## Computed substitution energy, change in volume per atom, density of states near the Fermi level and distance to the site's neighbours for titanium-doped crystals

Using r2SCAN+rVV10 in the unnamed code, we calculated the substitution energy, change in volume per atom, density of states near the Fermi level and distance to the site's neighbours of 9 titanium-doped crystals, and the results are collected in the table below.

```
crystal    crystal structure                      defect  substitution energy (eV)  change in volume (%)  DOS within 0.4 eV of the Fermi level (states/eV per atom)  mean distance to neighbours (Å)
ZrHfH4                  Imma  Ti-doped, cell of 24 atoms                     0.419                -2.671                                                      0.227                             1.97
ZrTa2C3                P-3m1  Ti-doped, cell of 24 atoms                     0.226                -1.716                                                      0.293                             2.26
NbCr2            cubic Laves  Ti-doped, cell of 24 atoms                    -0.296                 1.406                                                      0.815                             2.52
TaPd3                 I4/mmm  Ti-doped, cell of 36 atoms                    -0.670                -0.253                                                      0.368                             2.77
Al2WMo5                P-4m2  Ti-doped, cell of 32 atoms                    -0.675                 0.063                                                      0.399                             2.87
Ge2Sb2Te5              P-3m1  Ti-doped, cell of 36 atoms                    -0.911                -0.421                                                      0.322                             2.82
Co3W                P6_3/mmc  Ti-doped, cell of 24 atoms                    -1.192                -0.544                                                      0.571                             2.53
VO2                 P4_2/mnm  Ti-doped, cell of 24 atoms                    -1.893                 1.043                                                      0.393                             1.95
W2C                    P-31m  Ti-doped, cell of 27 atoms                    -2.038                -0.086                                                      0.492                             2.11
```

No crystal in the table has a change in volume per atom above that of Ti-doped NbCr2, which comes to 1.406 %, and none falls below that of Ti-doped ZrHfH4, at -2.671 %. As a loose trend, the change in volume per atom is larger in those crystals whose density of states near the Fermi level is higher. One pair that breaks the pattern is Ti-doped Co3W and Ti-doped VO2. Although Ti-doped Co3W has a higher density of states near the Fermi level (0.571 states/eV per atom, compared with 0.393 states/eV per atom for Ti-doped VO2), its change in volume per atom is smaller (-0.544 %, compared with 1.043 %). The defects are taken to be neutral, and the energies count atoms as exchanged with the elements in their pure form.